Computed mean nearest-neighbour distance, maximum zone-centre phonon frequency without LO shift and minimum optical phonon frequency of crystals that contain germanium

We ran rigid-ion Morse calculations in LAMMPS 22 Jul 2025 on 13 crystals that contain germanium, and the table shows the resulting mean nearest-neighbour distance, maximum zone-centre phonon frequency without LO shift and minimum optical phonon frequency.

```
crystal,structure,mean nearest-neighbour distance (Å),"max. phonon at Γ, no LO shift (cm⁻¹)",min. optical phonon at Γ (cm⁻¹)
Al4GeO8,C2/m,1.759,953.51,175.7
Mg4SiGeO8,F-43m,1.798,895.46,214.6
Si3GeO8,Immm,1.824,1035.44,182.4
ZrGeO4,P4/nbm,1.842,941.60,145.6
Si2GeSnO8,Cmm2,1.853,985.04,-47.6
SiGe2SnO8,Imm2,1.871,997.57,117.7
ZrGeO4,P2/c,1.875,976.46,95.8
MgSc2GeO6,P2_1/c,1.934,843.15,77.2
Mg2ZrGeO6,R3,1.946,816.35,198.3
ZrGeO4,Pmmm,1.956,1043.31,-97.0
ZrGeO4,P-4m2,1.969,1000.03,-164.1
Zr4GeO10,R-3m,2.130,777.71,-164.6
Sr6GeO8,Fm-3m,2.248,634.92,79.6
```

On the whole, the mean nearest-neighbour distance runs against the minimum optical phonon frequency: where the minimum optical phonon frequency is higher, the mean nearest-neighbour distance tends to be smaller. Mg2ZrGeO6 and Si2GeSnO8 break the pattern: Mg2ZrGeO6 has the higher minimum optical phonon frequency of the two (198.3 cm⁻¹ versus -47.6 cm⁻¹), and still its mean nearest-neighbour distance (1.946 Å) is larger than that of Si2GeSnO8 (1.853 Å). Sr6GeO8 shows the largest mean nearest-neighbour distance in this set, 2.248 Å, and Al4GeO8 the smallest, 1.759 Å.

A negative number in the frequency column stands for an imaginary phonon frequency, so a structure that shows one is not stable in this form.